Listed are 7 point defects in crystals that contain hafnium with their gap between filled and empty levels and substitution energy, as calculated with PBE in Quantum ESPRESSO.

\begin{tabular}{lrrrr}
\hline
crystal & crystal structure & defect & gap between filled and empty levels (eV) & substitution energy (eV) \\
\hline
Li2HfWO6 & R3 & Pt-doped, cell of 40 atoms & 0.000 & 6.99 \\
Ba3HfTi2O9 & Pmm2 & Cl-doped, cell of 30 atoms & 0.000 & 3.81 \\
MgHfAl2O6 & Imm2 & Bi-doped, cell of 40 atoms & 0.374 & 5.85 \\
HfTiO4 & P2\_12\_12 & V-doped, cell of 24 atoms & 0.548 & 2.28 \\
HfGeO4 & Cmmm & Si-doped, cell of 24 atoms & 1.556 & -2.36 \\
HfSnO4 & I4\_1/amd & Zr-doped, cell of 24 atoms & 2.499 & 0.18 \\
Ba3Zr2HfO9 & P4/mmm & Sr-doped, cell of 30 atoms & 3.412 & 0.12 \\
\hline
\end{tabular}

A larger gap between filled and empty levels tends to go with a lower substitution energy. Bi-doped MgHfAl2O6 departs from this: its gap between filled and empty levels is larger than that of Cl-doped Ba3HfTi2O9 (0.374 eV against 0.000 eV), yet its substitution energy is higher (5.85 eV against 3.81 eV).